### Summary of defect formation energy, maximum shift of a host atom and outward shift of the neighbours for point defects in crystals that contain cadmium

For 11 point defects in crystals that contain cadmium we calculated the defect formation energy, maximum shift of a host atom and outward shift of the neighbours with PET-OMat-S, running UPET, and the results are summarised below.

| crystal | crystal structure | defect | defect formation energy (eV) | max. shift of a host atom (Å) | mean outward shift of neighbours (Å) |
|---|---|---|---|---|---|
| CdPt3 | Cu3Au type | Pt vacancy, cell of 31 atoms | 1.0 | 0.169 | -0.040 |
| Cd7Se2S5 | R3m | Se-on-S antisite (site 1 of 5), cell of 42 atoms | 0.1 | 0.087 | 0.085 |
| SrCd2SbP | P3m1 | Sr vacancy, cell of 29 atoms | 3.4 | 0.193 | -0.033 |
| Cd3SeS2 | P3m1 | S vacancy (site 1 of 2), cell of 53 atoms | 2.7 | 0.921 | -0.194 |
| MgCdHgSe3 | P3m1 | Hg-on-Mg antisite, cell of 24 atoms | 2.1 | 0.129 | 0.093 |
| MgIn4CdSe8 | F-43m | Mg-on-In antisite, cell of 28 atoms | -0.9 | 0.110 | -0.037 |
| MgZn2Cd3Te6 | P3m1 | Te vacancy (site 4 of 6), cell of 35 atoms | 2.6 | 1.093 | -0.507 |
| Cs2CdFeC6N6 | Fm-3m | C-on-N antisite, cell of 32 atoms | 3.7 | 0.151 | 0.046 |
| TiCdNiTe4 | – | Cd-on-Te antisite (next to 3 Ni and 3 Ti), sheet, cell of 28 atoms | 1.1 | 0.152 | 0.053 |
| Zn2CdTe2S | Cm | S vacancy, cell of 35 atoms | 2.7 | 0.998 | -0.010 |
| Zn4CdSe5 | R3m | Se vacancy (site 4 of 5), cell of 29 atoms | 3.6 | 0.795 | -0.228 |

The Te vacancy in MgZn2Cd3Te6 has the largest maximum shift of a host atom in the table (1.093 Å), and the Se-on-S antisite in Cd7Se2S5 the smallest maximum shift of a host atom (0.087 Å). On the whole, the maximum shift of a host atom is smaller where the outward shift of the neighbours is larger. The tendency does not hold for the Cd-on-Te antisite in TiCdNiTe4 against the Mg-on-In antisite in MgIn4CdSe8: the outward shift of the neighbours is larger for the Cd-on-Te antisite in TiCdNiTe4 (0.053 Å against -0.037 Å), whereas its maximum shift of a host atom is larger (0.152 Å against 0.110 Å). The mean maximum shift of a host atom is 0.962 Å for the 3 crystals that contain zinc and 0.239 Å for the others. The defects are neutral, and their energies are for atoms exchanged with the pure elements.